## Band gaps across crystals of space group Cmcm

The band gaps below were calculated for 10 crystals of space group Cmcm with LDA, using CP2K. Relaxation of the structures was done earlier with rev-vdW-DF2, not with the method used here. Unlike the other columns, the mean atomic mass is taken from the formula.

\begin{tabular}{lrr}
\hline
crystal & mean atomic mass (u) & band gap (eV) \\
\hline
ScB2N3 & 18.10 & 1.7 \\
GaInBN3 & 39.56 & 0.8 \\
Sn2SbS2I3 & 100.50 & 0.6 \\
YGaBN3 & 35.24 & 0.5 \\
InB2N3 & 29.74 & 0.5 \\
AlB2As3 & 45.56 & 0.3 \\
ScB2P3 & 26.58 & 0.0 \\
InB2P3 & 38.23 & 0.0 \\
B2SbP3 & 39.38 & 0.0 \\
B2SbN3 & 30.90 & 0.0 \\
\hline
\end{tabular}

No clear trend connects band gap with mean atomic mass in this table. Crystals that contain phosphorus (3 in the table) average 0.0 eV in band gap, the rest 0.6 eV.